Mean nearest-neighbour distance and surface energy across films with (10-11) faces

Listed are 14 films with (10-11) faces with their mean nearest-neighbour distance and surface energy, as calculated with PET-OMat-S in UPET 0.3.1.

| crystal | crystal structure | film | mean nearest-neighbour distance (Å) | surface energy (J/m²) |
|---|---|---|---|---|
| Os(10-11) | hcp | 12.5 Å | 2.648 | 3.275 |
| HfB2(10-11) | P6/mmm | 19.2 Å | 2.025 | 2.727 |
| Fe4Co(10-11) | R-3m | 6.2 Å | 2.414 | 2.599 |
| Co6Ir(10-11) | R-3 | 12.5 Å | 2.436 | 2.541 |
| Rh(10-11) | hcp | 12.3 Å | 2.670 | 2.114 |
| Li2HfN2(10-11) | P-3m1 | 7.5 Å | 1.941 | 2.002 |
| Ta6Al7(10-11) | R-3m | 4.4 Å | 2.621 | 1.966 |
| Hf2SeN2(10-11) | P-3m1 | 5.6 Å | 2.166 | 1.653 |
| CrB2(10-11) | P6/mmm | 5.8 Å | 1.845 | 1.507 |
| MoB2(10-11) | P6/mmm | 4.1 Å | 1.871 | 1.405 |
| ThCd2(10-11) | P6/mmm | 8.0 Å | 3.062 | 0.820 |
| Ni3S2(10-11) | R32 | 4.1 Å | 2.205 | 0.767 |
| Al(10-11) | R-3m | 17.5 Å | 2.608 | 0.697 |
| Sn4P3(10-11) | R-3m | 10.4 Å | 2.661 | 0.484 |

No clear link between the surface energy and the mean nearest-neighbour distance appears here. Of the crystals listed, ThCd2(10-11) has the largest mean nearest-neighbour distance (3.062 Å) and CrB2(10-11) the smallest mean nearest-neighbour distance (1.845 Å).